**Values of formation energy and mean nearest-neighbour distance for a set of crystals of two elements**

For 9 crystals of two elements, I calculated the formation energy and mean nearest-neighbour distance with SCAN+rVV10 in VASP 6.6.1, and the results are in the table below. The mean atomic mass in the table is not a calculated result. It follows directly from the formula.

```
crystal  structure  formation energy (eV/atom)  mean atomic mass (u)  mean nearest-neighbour distance (Å)
GeSe     CsCl type                      0.2324                  75.8                                2.972
CuAg          R-3m                      0.1337                  85.7                                2.691
FeSe     rock salt                     −0.0197                  67.4                                2.601
NiSe     rock salt                     −0.1674                  68.8                                2.461
HgS         P3_221                     −0.2318                 116.3                                2.371
CdS         P3_221                     −0.7130                  72.2                                2.530
ZnS         P6_222                     −0.7993                  48.7                                2.364
LaN       P6_3/mmc                     −1.5961                  76.5                                2.469
SiO2        P6_222                     −3.0983                  20.0                                1.605
```

The highest formation energy belongs to GeSe (0.2324 eV/atom), while SiO2 has the lowest (−3.0983 eV/atom). On the whole, the mean nearest-neighbour distance rises with the formation energy in this table. NiSe doesn't follow this. Its formation energy is higher than that of CdS (−0.1674 eV/atom against −0.7130 eV/atom), yet its mean nearest-neighbour distance, 2.461 Å, is smaller than the 2.530 Å of CdS. The same goes for HgS compared with LaN. Its formation energy is higher, −0.2318 eV/atom versus −1.5961 eV/atom, but its mean nearest-neighbour distance, at 2.371 Å, is smaller than the 2.469 Å of LaN. Taking the 3 crystals that contain selenium, the mean formation energy is 0.0151 eV/atom, against −1.0508 eV/atom for the rest.